Below are calculated values of formation energy, minimum optical phonon frequency, minimum direct gap and basal-plane lattice thermal conductivity at 300 K for 6 crystals that contain phosphorus. The calculations used r2SCAN in the unnamed code.

| crystal | formation energy (eV/atom) | min. optical phonon at Γ (cm⁻¹) | minimum direct gap (eV) | basal-plane lattice thermal conductivity at 300 K (W/(m K)) |
|---|---|---|---|---|
| GaIn5P6 (P3m1) | -0.3714 | 36.3 | 0.8 | 43.1 |
| ZnSnP2 (I-42d) | -0.2741 | 86.2 | 1.3 | 37.1 |
| InPO4 (I4_1/amd) | -2.2150 | 108.2 | 4.0 | 7.0 |
| YPO4 (I4_1/amd) | -3.3076 | 116.3 | 6.8 | 14.7 |
| LuPO4 (I4_1/amd) | -3.2659 | 120.0 | 6.9 | 14.2 |
| ScPO4 (I4_1/amd) | -3.1707 | 124.7 | 5.4 | 14.9 |

Crystals with a higher basal-plane lattice thermal conductivity at 300 K mostly have a smaller minimum direct gap. The tendency has exceptions. YPO4 and InPO4 do not fit the tendency. The basal-plane lattice thermal conductivity at 300 K is 14.7 W/(m K) for YPO4 and 7.0 W/(m K) for InPO4. The minimum direct gap is 6.8 eV for YPO4 and 4.0 eV for InPO4, so the minimum direct gap of YPO4 is larger.